**Table of distance to the site's neighbours, change in volume per atom and maximum gap near the Fermi level for point defects in crystals that contain aluminium**

The following distance to the site's neighbours, change in volume per atom and maximum gap near the Fermi level of 9 point defects in crystals that contain aluminium were calculated with VASP 6.6.1 at the PBEsol level.

\begin{tabular}{lrrrrr}
\hline
crystal & crystal structure & defect & mean distance to neighbours (Å) & change in volume (\%) & max. gap near the Fermi level (eV) \\
\hline
LiAlO2 & R-3m & N-doped, −0.75\% biaxial strain in the (0001) plane, cell of 28 atoms & 2.0199 & -0.3 & 5.519 \\
AlAs & Imm2 & Sn-doped, −1.5\% biaxial strain in the (110) plane, cell of 32 atoms & 2.6299 & 1.4 & 0.934 \\
InAlSb2 & P-4m2 & 6.25\% Sn, −2.25\% biaxial strain in the (001) plane & 2.6917 & 0.5 & 0.370 \\
ScAlGa2N4 & P-42m & 12.5\% C & 2.0204 & 1.5 & 1.456 \\
AlGa2As2P & Imm2 & 10\% Pb, −1\% biaxial strain in the (010) plane & 2.6880 & 1.9 & 0.650 \\
AlN & rock salt & 6.25\% C & 2.0284 & 1.1 & 4.088 \\
Sc3Al2N5 & I4/mmm & 20\% O & 2.2035 & 1.2 & 0.691 \\
Al2InP3 & Cm & Sn-doped, cell of 36 atoms & 2.5661 & 0.3 & 1.157 \\
InAlN2 & P3m1 & S-doped, cell of 36 atoms & 2.3262 & 3.6 & 0.262 \\
\hline
\end{tabular}

In general, the maximum gap near the Fermi level is smaller where the distance to the site's neighbours is larger. Compare Sn-doped AlAs with S-doped InAlN2: the distance to the site's neighbours is 2.6299 Å against 2.3262 Å, while the maximum gap near the Fermi level is 0.934 eV against 0.262 eV, so the maximum gap near the Fermi level of Sn-doped AlAs is larger despite its larger distance to the site's neighbours. Sn-doped Al2InP3 is also an exception: its distance to the site's neighbours of 2.5661 Å is larger than the 2.2035 Å of Sc3Al2N5 with 20% O, yet its maximum gap near the Fermi level of 1.157 eV is larger than that of Sc3Al2N5 with 20% O (0.691 eV). Similar distances to the site's neighbours (2.0199 Å for N-doped LiAlO2, 2.0204 Å for ScAlGa2N4 with 12.5% C) come here with clearly different maximum gaps near the Fermi level, 5.519 eV and 1.456 eV.